The table lists the mean nearest-neighbour distance, density and effective electron mass of 10 crystals that contain aluminium, calculated with PBEsol in GPAW 26.7.0.

```
crystal      structure  mean nearest-neighbour distance (Å)  density (g/cm³)  electron mass (mₑ)
InAlSb2          I-42d                               2.7005             5.08                0.04
SrLiAlIn2P4      P-42m                               2.5112             3.58                0.09
Ga3AlAs4            Pm                               2.4587             4.84                0.05
Al2AsP           F-43m                               2.3991             3.06                0.31
AlGaTeSeS           Cc                               2.3803             4.19                0.36
AlBP2            P-4m2                               2.1118             2.63                0.44
Sc3Al2InN6          Cm                               2.1117             5.08                0.52
LuAl2BiO6       P4/mmm                               2.0074             8.65                0.32
LaLuAl2O6        I-42m                               1.9916             7.40                0.70
AlAuO2        P6_3/mmc                               1.9759             9.47                0.53
```

LaLuAl2O6 has the largest effective electron mass in the table (0.70 mₑ), and InAlSb2 has the smallest effective electron mass (0.04 mₑ). Most crystals with a larger effective electron mass have a smaller mean nearest-neighbour distance, with some exceptions. Compare AlBP2 and LuAl2BiO6. With 0.44 mₑ, the effective electron mass of AlBP2 is larger than the 0.32 mₑ of LuAl2BiO6, yet its mean nearest-neighbour distance, 2.1118 Å, is larger than 2.0074 Å. The mean effective electron mass is 0.52 mₑ among the 3 crystals that contain oxygen and 0.26 mₑ among the others.